## Calculated band gap, electron affinity and ionisation energy of films with (001) faces

This table gives band gap, electron affinity and ionisation energy for 8 films with (001) faces. They were computed in GPAW at the PW91 level. Geometries were taken from a prior relaxation with PBEsol.

| crystal | crystal structure | film | band gap (eV) | electron affinity (eV) | ionisation energy (eV) |
|---|---|---|---|---|---|
| Li2HIO(001) | Pnma | 9.7 Å | 3.8 | 2.016 | 5.8 |
| Si(001) | diamond | 5.4 Å, H-capped | 2.0 | 3.418 | 5.4 |
| MnWO4(001) | P2/c | 5.0 Å | 1.6 | 4.152 | 5.8 |
| ZnP2(001) | P4_12_12 | 18.4 Å | 1.4 | 3.596 | 5.0 |
| ZnO(001) | rock salt | 10.7 Å | 0.9 | 4.290 | 5.1 |
| PbTe(001) | rock salt | 9.7 Å | 0.8 | 3.551 | 4.4 |
| PbSe(001) | rock salt | 18.3 Å | 0.7 | 3.725 | 4.4 |
| SnO2(001) | rutile | 9.6 Å | 0.7 | 5.962 | 6.6 |

The band gap and the electron affinity tend to move in opposite directions: a larger band gap usually goes with a smaller electron affinity. Compare MnWO4(001) and PbTe(001): the band gap is 1.6 eV for MnWO4(001) and 0.8 eV for PbTe(001), while the electron affinity is 4.152 eV and 3.551 eV. So the crystal with the larger band gap here has the larger electron affinity. Another case runs against the trend: ZnO(001) has a larger band gap than PbSe(001) (0.9 eV and 0.7 eV), but the electron affinity of ZnO(001) is larger, with 4.290 eV against 3.725 eV.